**Calculated formation energy and mean nearest-neighbour distance of crystals that contain tungsten**

We calculate the formation energy and mean nearest-neighbour distance of 11 crystals that contain tungsten with PBE in GPAW, and the table below gives the results.

```
crystal     structure  formation energy (eV/atom)  mean nearest-neighbour distance (Å)
TaWSb2          P-6m2                      0.3916                                2.764
ReW6Mo           Pmmm                      0.1042                                2.598
TaWTe8           P422                     −0.1025                                2.848
TaW2Mo           Pmmm                     −0.1051                                2.769
WSiGe              Cm                     −0.1133                                2.628
WMoSi2Ge2          Cm                     −0.2015                                2.643
Ta7WSi2C6          Cm                     −0.3310                                2.152
W2Mo2Si7Ge       P4mm                     −0.3544                                2.613
VWN2             Pmma                     −0.6154                                2.128
Ti3Al2WC2        P3m1                     −0.6229                                2.289
Hf2TiWO8         C2/m                     −2.8318                                2.017
```

TaWSb2 has the highest formation energy in the table, 0.3916 eV/atom, and Hf2TiWO8 has the lowest formation energy, −2.8318 eV/atom. The formation energy tends to rise with the mean nearest-neighbour distance: where the mean nearest-neighbour distance is larger, the formation energy is mostly higher too. The tendency does not hold for WMoSi2Ge2 and ReW6Mo. Although WMoSi2Ge2 has the larger mean nearest-neighbour distance of the two, 2.643 Å against 2.598 Å, its formation energy of −0.2015 eV/atom is lower than the 0.1042 eV/atom of ReW6Mo.

These calculations leave open whether every crystal here can be made. Some of them exist only on paper.